Films with (001) faces that contain carbon: work function and surface energy

The following table gives calculated values of work function and surface energy for 10 films with (001) faces that contain carbon. All calculations used PBEsol and were run in Quantum ESPRESSO.

| crystal | crystal structure | film | work function (eV) | surface energy (J/m²) |
|---|---|---|---|---|
| Si2C3(001) | C2/m | 12.7 Å | 5.315 | 1.184 |
| GeC(001) | rock salt | 6.5 Å | 4.801 | 0.935 |
| LaC2(001) | I4/mmm | 9.8 Å | 4.213 | 0.927 |
| SnC(001) | rock salt | 9.5 Å | 4.200 | 0.797 |
| ZrC(001) | rock salt | 11.7 Å | 4.163 | 1.831 |
| HfC(001) | rock salt | 7.0 Å | 3.935 | 1.995 |
| Nb2CN(001) | Pmmn | 12.5 Å | 3.499 | 2.198 |
| NbC(001) | rock salt | 4.4 Å | 3.423 | 1.814 |
| Ta2NbC3(001) | Cmcm | 4.4 Å | 3.403 | 1.963 |
| Ti2NbCN2(001) | Immm | 18.3 Å | 3.313 | 2.717 |

A higher surface energy mostly goes with a smaller work function in this table. Compare Si2C3(001) and SnC(001): the surface energy is 1.184 J/m² for Si2C3(001) and 0.797 J/m² for SnC(001), so Si2C3(001) has the higher surface energy. Its work function, however, is larger: 5.315 eV against 4.200 eV. The mean surface energy is 2.173 J/m² over the 4 crystals that contain niobium and 1.278 J/m² over the rest.